# Point defects in crystals that contain yttrium: calculated maximum atomic spin moment and maximum gap near the Fermi level

The table lists the maximum atomic spin moment and maximum gap near the Fermi level of 18 point defects in crystals that contain yttrium, calculated with r2SCAN in VASP.

| crystal | crystal structure | defect | max. spin moment of an atom (μB) | max. gap near the Fermi level (eV) |
|---|---|---|---|---|
| Y3ScO6 | R3 | Ca-doped, cell of 30 atoms | 0.18 | 5.003 |
| Y2Si2O7 | C2/m | 25% Ga | 0.46 | 4.934 |
| Y2ScAlO6 | R3 | Y vacancy (site 2 of 2), cell of 39 atoms | 0.57 | 4.776 |
| YTaO4 | C2/c | Sr-doped, cell of 24 atoms | 0.12 | 4.614 |
| Cs2NaYF6 | Fm-3m | 16.7% S | 0.55 | 4.284 |
| YScTa2O8 | P2 | 12.5% F | 0.32 | 3.207 |
| YVO4 | I4_1/a | Hf-doped, cell of 24 atoms | 0.18 | 2.806 |
| YNbO4 | C2/c | 3.12% N | 0.53 | 2.294 |
| Y2Zr2O7 | Fd-3m | Zr vacancy, cell of 43 atoms | 0.60 | 2.118 |
| YAsO4 | I4_1/a | Hf-doped, cell of 24 atoms | 0.28 | 1.926 |
| YBi2ClO4 | P4/mmm | 25% Cd | 0.16 | 1.784 |
| KYS2 | R-3m | 12.5% As | 0.32 | 1.742 |
| YCuO2 | R-3m | Cd-doped, cell of 28 atoms | 0.20 | 1.387 |
| Y2ScInN4 | Cm | 12.5% Ba | 0.21 | 1.293 |
| YSiTe3 | – | Y vacancy, sheet, cell of 39 atoms | 0.23 | 1.111 |
| YScInN3 | I4mm | C-doped, cell of 30 atoms | 0.35 | 0.389 |
| YSc3AlN5 | Cm | N interstitial, cell of 51 atoms | 0.21 | 0.226 |
| Y2Sc3N5 | Immm | Si-doped, cell of 30 atoms | 0.21 | 0.206 |

For these crystals, the maximum atomic spin moment and the maximum gap near the Fermi level appear unrelated. Among these crystals, the maximum atomic spin moment is largest for the Zr vacancy in Y2Zr2O7, at 0.60 μB, and smallest for Sr-doped YTaO4, at 0.12 μB.